# Results for films that contain oxygen: mean nearest-neighbour distance and surface energy

Calculated with PBE in SIESTA, the mean nearest-neighbour distance and surface energy of 8 films that contain oxygen are collected in the table below.

```json
[
  {"crystal": "MgZn3O4(010)", "crystal structure": "Amm2", "film": "11.9 Å", "mean nearest-neighbour distance (Å)": 1.940, "surface energy (J/m²)": 2.839},
  {"crystal": "LiNiO2(001)", "crystal structure": "I4_1/amd", "film": "6.3 Å", "mean nearest-neighbour distance (Å)": 1.946, "surface energy (J/m²)": 1.308},
  {"crystal": "IrWO4(100)", "crystal structure": "P-42_1m", "film": "6.9 Å", "mean nearest-neighbour distance (Å)": 1.909, "surface energy (J/m²)": 1.165},
  {"crystal": "La2BiO2(101)", "crystal structure": "I4/mmm", "film": "7.7 Å", "mean nearest-neighbour distance (Å)": 2.526, "surface energy (J/m²)": 0.838},
  {"crystal": "LaCuO2(11-20)", "crystal structure": "R-3m", "film": "7.6 Å", "mean nearest-neighbour distance (Å)": 1.948, "surface energy (J/m²)": 0.765},
  {"crystal": "Sr2SO(11-20)", "crystal structure": "R-3m", "film": "3.9 Å", "mean nearest-neighbour distance (Å)": 2.461, "surface energy (J/m²)": 0.581},
  {"crystal": "Ba2CuO3(001)", "crystal structure": "Immm", "film": "19.4 Å", "mean nearest-neighbour distance (Å)": 2.230, "surface energy (J/m²)": 0.458},
  {"crystal": "HfTiO4(100)", "crystal structure": "Pmn2_1", "film": "5.8 Å", "mean nearest-neighbour distance (Å)": 1.849, "surface energy (J/m²)": 0.339}
]
```

No clear link between the mean nearest-neighbour distance and the surface energy appears in these data. At 2.526 Å, the mean nearest-neighbour distance of La2BiO2(101) is the largest in the set, and at 1.849 Å, that of HfTiO4(100) is the smallest. MgZn3O4(010) and LiNiO2(001) have nearly the same mean nearest-neighbour distance, 1.940 Å and 1.946 Å, but clearly different surface energies: 2.839 J/m² and 1.308 J/m².